The table gives the volume per atom, band gap and effective hole mass calculated for 14 crystals of three elements. The calculations were performed with VASP at the LDA level.

| crystal | structure | volume per atom (Å³) | band gap (eV) | hole mass (mₑ) |
|---|---|---|---|---|
| Al3In2As5 | R3m | 24.416 | 0.6 | 0.14 |
| ZrGeO4 | Pmmn | 10.226 | 1.3 | 1.43 |
| ZrGe5N8 | R-3m | 10.441 | 1.0 | 0.46 |
| Si5SnC6 | C2 | 11.009 | 1.4 | 0.54 |
| GeSnC6 | P-42m | 9.274 | 0.7 | 0.42 |
| SrCaS2 | R-3m | 23.708 | 2.0 | 0.46 |
| ScInO3 | R-3 | 11.851 | 3.4 | 1.80 |
| SiGe3O8 | Immm | 8.818 | 2.6 | 1.24 |
| TiOF2 | P4/mmm | 13.550 | 2.1 | 0.56 |
| Sr2ZrO4 | I4/mmm | 14.890 | 3.1 | 1.44 |
| ZrTiC2 | P6_3mc | 13.727 | 0.4 | 0.57 |
| YTaO4 | I-4m2 | 14.309 | 2.5 | 2.89 |
| AlGa2N3 | Immm | 8.839 | 1.4 | 0.59 |
| In4SeS3 | Pm | 22.862 | 0.5 | 0.27 |

The effective hole mass ranges from 0.14 mₑ for Al3In2As5 to 2.89 mₑ for YTaO4. Crystals with a larger effective hole mass tend to have a larger band gap as well. Contrary to this tendency, ZrGeO4 has a larger effective hole mass than TiOF2 (1.43 mₑ against 0.56 mₑ), while its band gap is smaller (1.3 eV against 2.1 eV). Another deviation is observed for ZrTiC2, whose effective hole mass is larger than that of ZrGe5N8 (0.57 mₑ versus 0.46 mₑ). Nevertheless, the band gap obtained for ZrTiC2, 0.4 eV, is smaller than the 1.0 eV found for ZrGe5N8. For ZrGeO4 and Sr2ZrO4, the effective hole mass is practically identical, at 1.43 mₑ and 1.44 mₑ, whereas the band gap differs markedly, at 1.3 eV and 3.1 eV.

With LDA, the calculated band gaps typically fall short of those obtained by measurement.